For 12 point defects in crystals that contain oxygen the calculated maximum atomic spin moment and gap between filled and empty levels are given below. The calculations used HSE06 and were run in VASP 6.6.1. These calculations start from structures relaxed earlier with r2SCAN.

| crystal | crystal structure | defect | max. spin moment of an atom (μB) | gap between filled and empty levels (eV) |
|---|---|---|---|---|
| BaTiB2O6 | R-3 | B vacancy, cell of 29 atoms | 0.73 | 1.984 |
| YCuO2 | R-3m | Co-doped, cell of 28 atoms | 2.03 | 2.977 |
| BSbO4 | I-4 | Sb vacancy, cell of 23 atoms | 1.06 | 0.321 |
| SnO2 | P4_2/mnm | Mo-doped, cell of 24 atoms | 1.71 | 1.012 |
| Ba2LaTaO6 | R-3 | Ti-doped, cell of 40 atoms | 0.15 | 0.000 |
| SrNi4O8 | R-3m | Pt-doped, cell of 26 atoms | 1.69 | 0.000 |
| TiVO3 | R3c | 25% Pb | 2.52 | 1.131 |
| MnCO3 | R-3c | Mn vacancy, cell of 39 atoms | 4.61 | 0.023 |
| GeSnO4 | I-4m2 | Bi-doped, cell of 30 atoms | 0.22 | 0.273 |
| MgO | rock salt | Rh-doped, cell of 54 atoms | 0.80 | 2.694 |
| MnGeO3 | R-3 | Au-doped, cell of 40 atoms | 4.57 | 0.885 |
| ZrGeO4 | I4_1/a | Ta-doped, cell of 24 atoms | 0.77 | 1.826 |

The maximum atomic spin moment is largest for the Mn vacancy in MnCO3, with 4.61 μB, and smallest for Ti-doped Ba2LaTaO6, with 0.15 μB. Sorting by gap between filled and empty levels does not bring the maximum atomic spin moments into any recognisable order.